**Calculated band gap, Fermi velocity and volume per atom for crystals that contain indium**

Listed here are 9 crystals that contain indium together with their band gap, Fermi velocity and volume per atom. The values were computed with r2SCAN in the unnamed code.

| crystal | band gap (eV) | mean Fermi velocity (×10⁵ m/s) | volume per atom (Å³) |
|---|---|---|---|
| La2InSi (Amm2) | 0.00 | 2.390 | 29.6 |
| InCu2Au (P4/mmm) | 0.00 | 12.048 | 15.3 |
| In3Sn (C2/m) | 0.00 | 10.641 | 26.7 |
| InCu (P4/mmm) | 0.00 | 11.516 | 17.0 |
| InAg3 (P-3m1) | 0.00 | 11.267 | 18.9 |
| GdLuIn2 (Heusler) | 0.00 | 5.765 | 25.9 |
| In2Ni (CdI2 type) | 0.00 | 6.115 | 19.2 |
| LaInCu2 (Heusler) | 0.00 | 5.865 | 20.1 |
| Ta3In (P4/mmm) | 0.00 | 4.021 | 18.7 |

A higher Fermi velocity mostly goes together with a smaller volume per atom in this table. Compared with Ta3In, In3Sn has a higher Fermi velocity, 10.641 ×10⁵ m/s against 4.021 ×10⁵ m/s. Its volume per atom, however, is larger: 26.7 Å³ against 18.7 Å³. With a Fermi velocity of 5.765 ×10⁵ m/s, GdLuIn2 is close to LaInCu2 (5.865 ×10⁵ m/s). The volume per atom of the two is nonetheless quite different, 25.9 Å³ for GdLuIn2 and 20.1 Å³ for LaInCu2. A mean volume per atom of 17.5 Å³ is found for the 3 crystals that contain copper, and one of 23.2 Å³ for the others.